For each of 12 crystals that contain nitrogen, the table lists the mean nearest-neighbour distance, elastic constant C13 and elastic constant C44. These are computed values, obtained with PET-OMat-S as implemented in UPET.

\begin{tabular}{lrrrr}
\hline
crystal & structure & mean nearest-neighbour distance (Å) & C13 (GPa) & C44 (GPa) \\
\hline
YSc4N5 & R-3m & 2.2897 & 83 & 137.22 \\
Hf5CN4 & R-3m & 2.2669 & 166 & 168.88 \\
ZrMo2N3 & P6\_322 & 2.2137 & 203 & 202.40 \\
ZrHfTi2N4 & P4/mmm & 2.1988 & 131 & 110.22 \\
Ta4CN2 & I-4m2 & 2.1881 & 149 & 156.28 \\
AlInSbN & R3m & 2.1722 & 37 & 22.61 \\
HfCrWN3 & P3m1 & 2.1410 & 212 & 140.73 \\
HfCrW2N2 & P4mm & 2.1376 & 170 & 135.01 \\
MgSnN2 & P-4m2 & 2.1027 & 92 & 86.44 \\
MgGeN2 & R-3m & 2.0974 & 47 & 116.24 \\
AlGa2N3 & P-3m1 & 2.0917 & 67 & 122.06 \\
Ti2Ru2CN & I-4m2 & 2.0480 & 127 & 54.34 \\
\hline
\end{tabular}

The elastic constant C13 ranges from 37 GPa for AlInSbN to 212 GPa for HfCrWN3. As a rule, the elastic constant C44 is higher where the elastic constant C13 is higher, though the rule is not strict. Compare ZrHfTi2N4 with YSc4N5. The elastic constant C13 of ZrHfTi2N4 is higher (131 GPa against 83 GPa), while its elastic constant C44 is lower (110.22 GPa against 137.22 GPa), contrary to the tendency. If we separate the 4 crystals that contain hafnium from the rest, their mean elastic constant C13 is 170 GPa, against 101 GPa for the rest.